I calculated the surface energy and mean nearest-neighbour distance of 10 films that contain silver with PET-MAD-S 1.6. The program used was UPET 0.3.1. The results are collected in the table.

| crystal | crystal structure | film | surface energy (J/m²) | mean nearest-neighbour distance (Å) |
|---|---|---|---|---|
| TiTaAl3Ag(010) | Amm2 | 4.0 Å | 1.875 | 2.7187 |
| ScAg(110) | CsCl type | 14.4 Å | 1.295 | 2.8889 |
| Ni2AgSn(110) | Heusler | 6.5 Å | 1.243 | 2.6005 |
| Al4Ag(100) | C2/m | 12.3 Å | 1.049 | 2.7945 |
| AlAg(11-20) | WC type | 5.8 Å | 0.986 | 2.6793 |
| CuAgPdSn(100) | Pmn2_1 | 6.8 Å | 0.952 | 2.7314 |
| CaAgAs(11-20) | P6_3/mmc | 11.1 Å | 0.924 | 2.7095 |
| GaAg2BS4(100) | I-4 | 8.2 Å | 0.635 | 2.0978 |
| Ag2S(100) | Cmcm | 9.3 Å | 0.319 | 2.4442 |
| CuAgSnSe3(010) | Cm | 4.1 Å | 0.297 | 2.4203 |

In most cases, a larger mean nearest-neighbour distance goes with a higher surface energy. The trend does not hold for CuAgPdSn(100) and Ni2AgSn(110). CuAgPdSn(100) has a mean nearest-neighbour distance of 2.7314 Å, while Ni2AgSn(110) has 2.6005 Å. However, CuAgPdSn(100) has a surface energy of 0.952 J/m², which is lower than the 1.243 J/m² of Ni2AgSn(110). TiTaAl3Ag(010) and CaAgAs(11-20) have nearly the same mean nearest-neighbour distance, 2.7187 Å and 2.7095 Å. Their surface energy, however, is clearly different: 1.875 J/m² against 0.924 J/m².